## Crystals that contain cadmium: calculated Young's modulus, Poisson's ratio and density

We calculated the Young's modulus, Poisson's ratio and density of 12 crystals that contain cadmium with Stillinger-Weber in LAMMPS 22 Jul 2025. The table gives the values.

| crystal | structure | Young's modulus (GPa) | Poisson's ratio | density (g/cm³) |
|---|---|---|---|---|
| CdHg2Se3 | Imm2 | 58.96 | 0.3119 | 7.4 |
| Cd3HgSe4 | P-43m | 71.01 | 0.2769 | 6.4 |
| ZnCd4HgTe6 | Pm | 50.35 | 0.3111 | 6.2 |
| CdTe | P3_121 | 16.62 | 0.3903 | 6.2 |
| Zn3Cd4HgTe8 | C2 | 51.34 | 0.3159 | 6.1 |
| Cd5Te4Se | I-4 | 55.94 | 0.2912 | 5.9 |
| ZnCd4Te5 | R3m | 52.18 | 0.3072 | 5.8 |
| Zn2Cd3Te2Se2S | Cm | 69.42 | 0.2996 | 5.6 |
| Zn8Cd2Te5Se4S | Pm | 74.66 | 0.3131 | 5.5 |
| Cd4SeS3 | Amm2 | 95.21 | 0.2316 | 5.1 |
| CdZnS2 | I-42d | 88.10 | 0.2954 | 4.5 |
| Zn4CdSeS4 | Cm | 82.84 | 0.3165 | 4.5 |

We compared the 5 crystals that contain sulfur with the rest: their mean density was 5.0 g/cm³, compared with 6.3 g/cm³ for the others. Across the table, the density was generally lower for crystals whose Young's modulus was higher. The tendency did not hold for Cd3HgSe4 and ZnCd4Te5. Although the Young's modulus of Cd3HgSe4 was higher (71.01 GPa, compared with 52.18 GPa), its density came out higher (6.4 g/cm³, compared with 5.8 g/cm³). These calculations did not show whether all of these crystals can be made, and some of them exist only on paper.